### Results for crystals that contain carbon: density and elastic constant C13

The table lists the density and elastic constant C13 of 8 crystals that contain carbon, which I calculated with MACE-MPA-0 in MACE 0.3.16.

| crystal | structure | density (g/cm³) | C13 (GPa) |
|---|---|---|---|
| Si7GeC8 | P3m1 | 3.513 | 59.01 |
| Si7SnC8 | P3m1 | 3.799 | 72.98 |
| Si7PbC8 | P3m1 | 4.493 | 101.68 |
| VGaC2 | P6_3mc | 4.974 | 116.99 |
| Zr2NbSiC4 | P3m1 | 5.014 | 122.44 |
| Ti5C2N3 | I4/mmm | 5.144 | 108.63 |
| NbGeSnC | P3m1 | 6.643 | 66.93 |
| Cd6PtRuC2 | P4/mmm | 9.174 | 59.92 |

- Of all entries, Zr2NbSiC4 shows the highest elastic constant C13, at 122.44 GPa, while the lowest elastic constant C13 belongs to Si7GeC8, at 59.01 GPa.
- Across these crystals, the elastic constant C13 shows no clear dependence on the density.
- Along Si7GeC8 59.01 GPa, Si7SnC8 72.98 GPa, Si7PbC8 101.68 GPa, one element goes down a group of the periodic table and the elastic constant C13 goes up throughout.